For 7 crystals of four elements, band gap, effective electron mass and effective hole mass were computed at the SCAN level with VASP, as listed below. Mean atomic mass needs no calculation. The formula fixes it.

```
crystal    structure  band gap (eV)  mean atomic mass (u)  electron mass (mₑ)  hole mass (mₑ)
GaInHgTe4        I-4           0.67                127.93               0.083            0.17
Al2BAsP2       I-4m2           1.02                 33.61               0.342            0.31
YGa3InN5        Imm2           1.16                 48.29               0.365            0.54
AlGa2As2P       P3m1           1.34                 57.87               0.082            0.17
BaNbAsO6        P312           2.46                 44.57               0.732            1.54
BaZrAl2O6        R32           3.52                 37.85               1.587            1.04
Sr2ZrHfO6      Fm-3m           4.05                 54.09               0.499            1.26
```

Of all entries, Sr2ZrHfO6 reaches the largest band gap (4.05 eV), while GaInHgTe4 has the smallest (0.67 eV). Crystals with a larger band gap mostly have a larger effective hole mass as well. The trend breaks for AlGa2As2P and Al2BAsP2. Although the band gap of AlGa2As2P is larger, at 1.34 eV against 1.02 eV, its effective hole mass of 0.17 mₑ is smaller than the 0.31 mₑ of Al2BAsP2. Averaged over the 3 crystals that contain oxygen, the band gap is 3.34 eV. The remaining entries average 1.05 eV.

Not all of these crystals need be possible to make. Calculations like these cannot tell, and some of the crystals exist only on paper.